The table below gives the shear modulus, elastic constant C13, elastic constant C11 and formation energy for 10 crystals of four elements. All values were obtained from MACE-MPA-0 calculations carried out in MACE 0.3.16.

\begin{tabular}{lrrrr}
\hline
crystal & shear modulus (GPa) & C13 (GPa) & C11 (GPa) & formation energy (eV/atom) \\
\hline
RuPbSO2 (P4/mmm) & 21.59 & 60.79 & 187.75 & -0.59 \\
Al4B4Sb5As3 (P3m1) & 30.72 & 52.05 & 107.07 & 0.14 \\
CaTiSeO2 (P3m1) & 39.46 & 73.43 & 132.95 & -2.52 \\
MnAlCdCu (P4mm) & 43.36 & 89.39 & 144.81 & -0.05 \\
Pd3Pt3Si2Ge (P-6) & 45.36 & 156.03 & 250.71 & -0.64 \\
Mn3GaFe3Ge (P4mm) & 52.79 & 101.23 & 136.15 & -0.07 \\
LaLuSc2O6 (R3) & 57.00 & 51.19 & 243.60 & -3.58 \\
ZrHfPb2O6 (R3m) & 57.28 & 78.02 & 231.52 & -2.66 \\
Y2ScAlO6 (P-6m2) & 65.63 & 117.36 & 213.21 & -3.52 \\
Ba3Hf2SnO9 (P4/mmm) & 91.58 & 84.37 & 280.34 & -3.13 \\
\hline
\end{tabular}

The formation energy ranges from −3.58 eV/atom for LaLuSc2O6 to 0.14 eV/atom for Al4B4Sb5As3. A higher formation energy is, for most of the crystals, accompanied by a lower shear modulus. Comparing Mn3GaFe3Ge and CaTiSeO2 shows a deviation from this behaviour, since Mn3GaFe3Ge combines a higher formation energy (−0.07 eV/atom against −2.52 eV/atom) with a shear modulus that is higher (52.79 GPa against 39.46 GPa).